Table of bulk modulus, mean nearest-neighbour distance, shear modulus and density for crystals of two elements

For 9 crystals of two elements I calculated the bulk modulus, mean nearest-neighbour distance, shear modulus and density with revPBE+D3 in SIESTA. The results are in the table that follows.

| crystal | bulk modulus (GPa) | mean nearest-neighbour distance (Å) | shear modulus (GPa) | density (g/cm³) |
|---|---|---|---|---|
| CaCl2 (fluorite) | 41 | 2.9249 | 14 | 2.39 |
| MgI2 (R-3m) | 23 | 2.9502 | 14 | 4.42 |
| MgBr2 (R-3m) | 28 | 2.7039 | 16 | 3.78 |
| MgCl2 (R-3m) | 25 | 2.5373 | 15 | 2.34 |
| HgF2 (fluorite) | 119 | 2.4065 | 27 | 9.23 |
| Sb2S3 (R-3m) | 36 | 2.7467 | 25 | 4.56 |
| InTe (P-6m2) | 33 | 2.8332 | 16 | 5.52 |
| MgF2 (Pbcn) | 88 | 2.0011 | 43 | 3.04 |
| ZnF2 (Pbcn) | 101 | 2.0006 | 23 | 4.93 |

I find the highest bulk modulus for HgF2, 119 GPa, and the lowest bulk modulus for MgI2, 23 GPa. Bulk modulus and shear modulus broadly move together. Most crystals with a higher bulk modulus also have a higher shear modulus.

An example against the trend: CaCl2 has a higher bulk modulus than MgBr2, 41 GPa compared with 28 GPa, and still a lower shear modulus, 14 GPa compared with 16 GPa. Averaged over the 3 crystals that contain fluorine, the bulk modulus is 103 GPa, against 31 GPa for the rest. Along the series MgCl2 25 GPa, MgBr2 28 GPa, MgI2 23 GPa, only one element changes, moving down its group, but the bulk modulus does not change in one direction throughout.